**Results for crystals that contain selenium: formation energy, band gap and mean nearest-neighbour distance**

This table collects the formation energy, band gap and mean nearest-neighbour distance of 10 crystals that contain selenium. The values come from PBE calculations carried out in GPAW 26.7.0. The mean atomic mass is not a computed result. It follows from the chemical formula.

```
crystal     structure  mean atomic mass (u)  formation energy (eV/atom)  band gap (eV)  mean nearest-neighbour distance (Å)
MgZn2SeS2       I-4m2                 49.69                       −0.98          1.913                               2.4095
BeCd3Se2S2       P3m1                 71.04                       −0.61          1.014                               2.4450
SrAgSeF        P4/nmm                 73.36                       −2.03          1.032                               2.6594
Y2Se2S          P-6m2                 73.56                       −1.74          0.909                               2.7712
TiMoSe2         P-3m1                 75.44                       −0.53          0.000                               2.5878
MgIn2Se4       spinel                 81.40                       −0.72          0.749                               2.6654
K2Pt4Se3S3         Cm                 99.30                       −0.66          1.042                               2.5489
Pd3BiSbSe2       C2/m                115.42                       −0.36          0.000                               2.5789
HgSn2Te2Se       P3m1                128.70                       −0.22          0.000                               3.0608
Pb4TeSe2S        Pmmm                143.30                       −0.50          0.170                               3.0694
```

The band gap and the formation energy broadly move in opposite directions across the table. The trend does not hold for K2Pt4Se3S3 against Y2Se2S. Although K2Pt4Se3S3 has a larger band gap, 1.042 eV compared with 0.909 eV, its formation energy of −0.66 eV/atom is higher than the −1.74 eV/atom of Y2Se2S.

BeCd3Se2S2 and SrAgSeF are close in band gap, at 1.014 eV and 1.032 eV, yet well apart in formation energy, at −0.61 eV/atom and −2.03 eV/atom. Averaged over the 5 crystals that contain sulfur, the band gap is 1.010 eV. The remaining crystals average 0.356 eV.

Calculations with PBE typically give band gaps smaller than those measured.